**Crystals that contain chlorine: calculated band gaps**

The following table gives the band gaps of 12 crystals that contain chlorine, as calculated with LDA in FLEUR MaX-R8.1. Before these calculations, the structures were relaxed with r2SCAN. The column for the mean atomic mass was determined by the formula of each compound, not by the calculations.

```
crystal	structure	band gap (eV)	mean atomic mass (u)
BaCl2	fluorite	5.1	69.4
KCl	CsCl type	4.6	37.3
PbCl2	Pnma	3.6	92.7
MgZn3Cl8	Immm	2.7	42.0
YBiCl6	P4/mmm	2.4	63.8
Mg2NCl	R-3m	2.4	24.5
LaCl3	Fm-3m	2.4	61.3
Cs2AgSbCl6	Fm-3m	1.1	70.8
In6Br5Cl	C2/m	0.9	93.7
MgZnAsCl	P3m1	0.0	50.0
VClF3	cubic perovskite	0.0	28.7
TaClF3	cubic perovskite	0.0	54.7
```

For these crystals, the mean atomic mass was not a useful guide to the band gap, as the two showed no clear relation. The crystals PbCl2 and In6Br5Cl had nearly the same mean atomic mass (92.7 u and 93.7 u) but clearly different values of band gap (3.6 eV and 0.9 eV).

Calculations with LDA generally underestimate band gaps relative to measurement.